## Calculated band gaps of crystals of space group P2_1/m

For 18 crystals of space group P2_1/m, the table gives the band gaps. These are calculated values, obtained with rev-vdW-DF2 in Quantum ESPRESSO 7.5. The mean atomic mass is not a result of the calculations. It follows directly from the formula of each crystal.

```
crystal    band gap (eV)  mean atomic mass (u)
ZnSnO2              1.13                    54
SnPb2O3             0.52                    97
GeSnS2              0.80                    64
TiSnTeSe3           0.00                    89
GeSnTe2             0.26                   112
ReWTe4              0.00                   147
Pb2TeSe             0.56                   155
MoSe2               0.00                    85
Cd3SO6              0.22                    47
MoTeO6              0.00                    40
W2SeS3              0.89                    90
H6C6Br3N            3.40                    21
ReWS4               0.00                    83
Ge4Sb3Br3           0.00                    90
CrReO6              0.00                    42
Ge3SO6              3.01                    35
Si4Sb3Br3           0.00                    72
PtSnSe2S2           0.30                    89
```

We find no clear connection between the band gap and the mean atomic mass of these crystals. Calculations of this kind do not tell us whether all of these crystals can actually be made. Some of them exist only on paper.